Calculated density, minimum direct gap and formation energy of crystals that contain arsenic

The table below lists the density, minimum direct gap and formation energy of 12 crystals that contain arsenic, as calculated with r2SCAN in the unnamed plane-wave code. While the other values are calculated, the mean atomic mass is simply obtained from the chemical formula. Whether every crystal listed here can actually be made is not something these calculations reveal, and some are known only as hypothetical structures.

<table>
<tr><th>crystal</th><th>structure</th><th>density (g/cm³)</th><th>mean atomic mass (u)</th><th>minimum direct gap (eV)</th><th>formation energy (eV/atom)</th></tr>
<tr><td>Al5SbAs4</td><td>Imm2</td><td>3.8</td><td>55.6</td><td>1.239</td><td>−0.54</td></tr>
<tr><td>AlGa2As2P</td><td>P3m1</td><td>4.4</td><td>57.9</td><td>1.552</td><td>−0.54</td></tr>
<tr><td>LiAsSe2</td><td>R-3m</td><td>4.8</td><td>60.0</td><td>1.409</td><td>−0.57</td></tr>
<tr><td>RbCa2AsSe</td><td>I-4m2</td><td>2.6</td><td>63.9</td><td>1.155</td><td>−1.25</td></tr>
<tr><td>ZrTiCo2As2</td><td>P-4m2</td><td>7.3</td><td>67.8</td><td>1.490</td><td>−0.87</td></tr>
<tr><td>Al4Sb3As</td><td>R3m</td><td>4.1</td><td>68.5</td><td>0.839</td><td>−0.33</td></tr>
<tr><td>ZnSnAs2</td><td>I-42d</td><td>5.5</td><td>83.5</td><td>0.332</td><td>−0.27</td></tr>
<tr><td>In3As2P</td><td>P3m1</td><td>5.3</td><td>87.5</td><td>0.328</td><td>−0.38</td></tr>
<tr><td>Ga3Sb2As</td><td>Imm2</td><td>5.5</td><td>87.9</td><td>0.340</td><td>−0.29</td></tr>
<tr><td>Ba2MgAs2</td><td>Cmc2_1</td><td>4.5</td><td>89.8</td><td>1.326</td><td>−1.27</td></tr>
<tr><td>GaIn4As5</td><td>Cm</td><td>5.5</td><td>90.4</td><td>0.160</td><td>−0.39</td></tr>
<tr><td>InPbAsSe</td><td>R3m</td><td>5.9</td><td>119.0</td><td>0.997</td><td>−0.33</td></tr>
</table>

Among all entries, AlGa2As2P shows the largest minimum direct gap and GaIn4As5 the smallest minimum direct gap, with values of 1.552 eV and 0.160 eV respectively. The two properties tend to move in opposite directions: where the minimum direct gap is larger, the formation energy is usually lower. The tendency does not hold for AlGa2As2P and RbCa2AsSe. Here the crystal with the larger minimum direct gap is AlGa2As2P (1.552 eV against 1.155 eV), but the formation energy of AlGa2As2P (−0.54 eV/atom) is higher than that of RbCa2AsSe (−1.25 eV/atom). A mean minimum direct gap of 0.495 eV is found for the 3 crystals that contain indium, and one of 1.076 eV for the remaining crystals.